Calculated maximum atomic spin moment and formation energy of crystals that contain copper

For 15 crystals that contain copper, the maximum atomic spin moment and formation energy have been calculated with PBE, using GPAW 26.7.0. The results are collected in the table below. The mean atomic mass listed in the table is not a result of the calculations but follows directly from the chemical formula.

| crystal | structure | max. spin moment of an atom (μB) | formation energy (eV/atom) | mean atomic mass (u) |
|---|---|---|---|---|
| NiCu3Ir2 | P-3m1 | 0.64 | 0.054 | 106 |
| Mn2In8NiCu | P422 | 2.86 | 0.008 | 96 |
| InCoCu | P3m1 | 1.48 | 0.400 | 79 |
| Mn2CoCuGeSn | P3m1 | 3.21 | 0.036 | 71 |
| Ni2Cu3 | Immm | 0.25 | 0.022 | 62 |
| CoCu | I4_1/amd | 1.66 | 0.156 | 61 |
| CoCu | Cm | 1.66 | 0.136 | 61 |
| CoNiCu2 | P2/m | 1.73 | 0.051 | 61 |
| Co2Cu | P-6m2 | 1.70 | 0.084 | 60 |
| NaLi2CuMoSe4 | P-42m | 1.34 | −0.652 | 57 |
| Ta2Cu2O7 | C2/m | 0.59 | −1.839 | 55 |
| Mn2Al6Cu3Re | C2/m | 2.32 | −0.205 | 54 |
| MnCu2SnO4 | I-42m | 4.10 | −0.867 | 46 |
| Co2CuO4 | spinel | 0.26 | −0.930 | 35 |
| MgCu2O3 | Pmmn | 0.09 | −1.199 | 33 |

The values of maximum atomic spin moment and formation energy do not appear to be related in any systematic way here. For the 4 entries that contain manganese, the mean maximum atomic spin moment amounts to 3.12 μB, as against 1.04 μB for the remainder. Among all entries, the maximum atomic spin moment is largest for MnCu2SnO4, with 4.10 μB, and smallest for MgCu2O3, with 0.09 μB.